This table holds density of states near the Fermi level, substitution energy and distance to the site's neighbours for 10 silicon-doped crystals. The calculations used r2SCAN as implemented in the unnamed code.

<table>
<tr><th>crystal</th><th>crystal structure</th><th>defect</th><th>DOS within 0.4 eV of the Fermi level (states/eV per atom)</th><th>substitution energy (eV)</th><th>mean distance to neighbours (Å)</th></tr>
<tr><td>Rh</td><td>fcc</td><td>Si-doped, cell of 27 atoms</td><td>1.3</td><td>−1.4</td><td>2.64</td></tr>
<tr><td>Sc6In2O</td><td>Fm-3m</td><td>Si-doped, cell of 36 atoms</td><td>1.0</td><td>0.1</td><td>3.07</td></tr>
<tr><td>Fe</td><td>bcc</td><td>Si-doped, cell of 32 atoms</td><td>0.7</td><td>−1.1</td><td>2.47</td></tr>
<tr><td>Ti6AlInC2</td><td>P4/mmm</td><td>Si-doped, cell of 40 atoms</td><td>0.7</td><td>−0.1</td><td>2.87</td></tr>
<tr><td>Co2NiS4</td><td>I4_1/amd</td><td>Si-doped, cell of 28 atoms</td><td>0.5</td><td>−0.3</td><td>2.29</td></tr>
<tr><td>InAs</td><td>rock salt</td><td>Si-doped, cell of 32 atoms</td><td>0.5</td><td>1.3</td><td>2.85</td></tr>
<tr><td>AlNi</td><td>CsCl type</td><td>Si-doped, cell of 32 atoms</td><td>0.4</td><td>2.2</td><td>2.57</td></tr>
<tr><td>Al</td><td>fcc</td><td>Si-doped, cell of 36 atoms</td><td>0.4</td><td>0.6</td><td>2.80</td></tr>
<tr><td>ZrAs</td><td>P6_3/mmc</td><td>Si-doped, cell of 32 atoms</td><td>0.3</td><td>0.9</td><td>2.63</td></tr>
<tr><td>TaWC</td><td>P3m1</td><td>Si-doped, cell of 27 atoms</td><td>0.3</td><td>3.6</td><td>2.35</td></tr>
</table>

The substitution energy and the density of states near the Fermi level mostly run against each other: a higher substitution energy usually means a lower density of states near the Fermi level. Compare Si-doped Sc6In2O and Si-doped Co2NiS4. Si-doped Sc6In2O has a higher substitution energy (0.1 eV, against −0.3 eV for Si-doped Co2NiS4), but a higher density of states near the Fermi level (1.0 states/eV per atom, against 0.5 states/eV per atom). Across the table, the substitution energy ranges from −1.4 eV for Si-doped Rh to 3.6 eV for Si-doped TaWC. Defect energies are for neutral defects, with atoms exchanged with the pure elements.